# Films that contain indium: band gap, surface energy and ionisation energy

The table lists the band gap, surface energy and ionisation energy of 14 films that contain indium, calculated with LDA in VASP.

```
crystal,crystal structure,film,band gap (eV),surface energy (J/m²),ionisation energy (eV)
ScInO3(0001),R-3,18.9 Å,3.042,1.4,6.517
Al2GaInO6(10-10),P-3m1,5.4 Å,1.759,1.2,6.555
AlInO3(11-20),R3c,5.1 Å,1.707,1.5,6.718
In2S3(0001),R-3c,8.7 Å,1.685,0.2,6.976
In2SbP(11-20),P3m1,4.3 Å,1.484,0.5,5.410
GaInO3(10-10),P6_3/mmc,11.4 Å,1.150,1.2,6.284
InSb(11-20),wurtzite,11.4 Å,0.797,0.5,4.881
AlIn3As4(010),Cm,10.5 Å,0.743,0.7,5.173
InTlTe2(101),I4/mcm,8.1 Å,0.701,0.5,4.901
AlIn2SbAs2(010),Imm2,8.6 Å,0.641,0.7,4.871
InP(110),zinc blende,6.2 Å,0.429,0.8,5.359
Ga2InSb3(100),I-4m2,8.7 Å,0.421,0.6,4.661
InN(11-20),wurtzite,5.2 Å,0.345,1.7,5.475
InCuTe2(110),I-42d,6.5 Å,0.155,0.4,4.968
```

As the ionisation energy rises, the band gap mostly rises too, though not in every case. Despite an ionisation energy of 5.475 eV, higher than the 4.881 eV of InSb(11-20), InN(11-20) has a band gap of 0.345 eV, which is smaller than the 0.797 eV of InSb(11-20). A further case is In2S3(0001) against ScInO3(0001). With 6.976 eV, In2S3(0001) has the higher ionisation energy (against 6.517 eV), but its band gap is smaller, at 1.685 eV compared with 3.042 eV. The largest band gap in the table belongs to ScInO3(0001) (3.042 eV), the smallest to InCuTe2(110) (0.155 eV).